Calculated with PET-OMat-S in UPET 0.3.1, the shear modulus and density of 11 crystals of space group P3m1 that contain platinum are summarized in the following table.

| crystal | shear modulus (GPa) | density (g/cm³) |
|---|---|---|
| Mn3Au2PtSb3 | 18 | 9.51 |
| BaSrPt2AsP | 26 | 8.14 |
| NiCu3Pt | 26 | 10.75 |
| CoPt2Mo3Si3 | 37 | 9.36 |
| Mn3Co2PtSb3 | 43 | 8.82 |
| Fe3Ni2Pt | 43 | 10.82 |
| NiPt2Rh | 52 | 16.01 |
| CuAgPt | 54 | 13.49 |
| FeNiPt | 84 | 13.13 |
| Co2NiPt | 91 | 12.50 |
| CoNiPt | 97 | 13.56 |

Of all entries, NiPt2Rh has the highest density (16.01 g/cm³) and BaSrPt2AsP the lowest (8.14 g/cm³). There is a clear tendency for the shear modulus to be higher in crystals whose density is higher.

For NiCu3Pt and Mn3Co2PtSb3, the trend does not hold: the density is 10.75 g/cm³ for NiCu3Pt and 8.82 g/cm³ for Mn3Co2PtSb3, whereas the shear modulus is 26 GPa and 43 GPa, respectively, so the shear modulus of NiCu3Pt is lower. A mean density of 12.79 g/cm³ is found for the 6 crystals that contain nickel, and one of 9.86 g/cm³ for all others.